## Crystals of space group P-3m1 that contain oxygen: computed elastic constant C33, elastic constant C11 and Young's modulus

For 7 crystals of space group P-3m1 that contain oxygen, the elastic constant C33, elastic constant C11 and Young's modulus given here come from SevenNet-l3i5 calculations run in SevenNet. Not every crystal listed here has necessarily been made. Some are known only from calculations, which cannot show whether synthesis is possible.

```
crystal     C33 (GPa)  C11 (GPa)  Young's modulus (GPa)
Ba3ZrSn2O9        262        262                 221.51
Ba2SrSn3O9        255        258                 219.37
Ce2SnO6           226        255                 159.53
AlGaAu2O4         385        243                 155.12
AlGaCu2O4         509        239                 170.07
AlGaAg2O4         407        237                 130.57
TiAl2PbO6         291        171                 136.81
```

Ba3ZrSn2O9 has the highest Young's modulus in the table (221.51 GPa), and AlGaAg2O4 has the lowest Young's modulus (130.57 GPa). A higher Young's modulus generally goes with a higher elastic constant C11 across these crystals.

AlGaCu2O4 and Ce2SnO6 go against this tendency: AlGaCu2O4 has the higher Young's modulus (170.07 GPa against 159.53 GPa), yet its elastic constant C11 is lower (239 GPa against 255 GPa). The series AlGaCu2O4 170.07 GPa, AlGaAg2O4 130.57 GPa, AlGaAu2O4 155.12 GPa replaces one element by the next in its group, but the Young's modulus shows no steady direction.